Computed maximum shift of a host atom and gap between filled and empty levels of selected point defects in crystals that contain oxygen

We report calculated maximum shift of a host atom and gap between filled and empty levels for 6 point defects in crystals that contain oxygen. Calculations used PBEsol in GPAW 26.7.0.

```
crystal    crystal structure                                      defect  max. shift of a host atom (Å)  gap between filled and empty levels (eV)
GeSnO4               P-42_1m            H interstitial, cell of 25 atoms                          0.354                                      0.00
GeSn3O8                 Immm  Sn vacancy (site 2 of 2), cell of 23 atoms                          0.172                                      0.00
RbMgBO3             P6_3/mmc                Mg vacancy, cell of 35 atoms                          0.556                                      0.00
TaNb2VO10                P-4          V-on-Nb antisite, cell of 28 atoms                          0.212                                      1.57
SiGe2SnO8                 C2           Sn interstitial, cell of 25 atoms                          0.655                                      1.85
SiGeO4                C222_1           Ge interstitial, cell of 25 atoms                          0.845                                      2.39
```

A larger maximum shift of a host atom is mostly accompanied by a larger gap between filled and empty levels. The Mg vacancy in RbMgBO3 deviates from this trend: its maximum shift of a host atom (0.556 Å) exceeds that of the V-on-Nb antisite in TaNb2VO10 (0.212 Å), yet its gap between filled and empty levels (0.00 eV) is smaller than that of the V-on-Nb antisite in TaNb2VO10 (1.57 eV).